For 8 crystals of space group P3m1, elastic constant C12, elastic constant C11 and band gap were calculated with r2SCAN using the unnamed code. The results are tabulated below.

```
crystal      C12 (GPa)  C11 (GPa)  band gap (eV)
Al6Sb3As2P        38.7      121.1            0.8
BeCdHgSe3         39.0       71.5            0.6
Al3Ga3SbAs5       41.3      135.8            0.3
ZnCd5Se3S3        44.5       85.3            1.1
Pb6TeSe5          49.6       46.0            1.2
Al3NiCu           79.5      248.0            0.0
TaWGe            112.4      252.8            0.0
ZrWC             153.5      399.7            0.0
```

The 3 crystals that contain selenium have a mean band gap of 1.0 eV, the others one of 0.2 eV. Crystals with a larger band gap mostly have a lower elastic constant C11. An exception: the band gap of Al6Sb3As2P is larger than that of BeCdHgSe3 (0.8 eV against 0.6 eV), whereas its elastic constant C11 is higher (121.1 GPa against 71.5 GPa). Whether every crystal listed here can be made is not settled by these calculations. Some are known only on paper.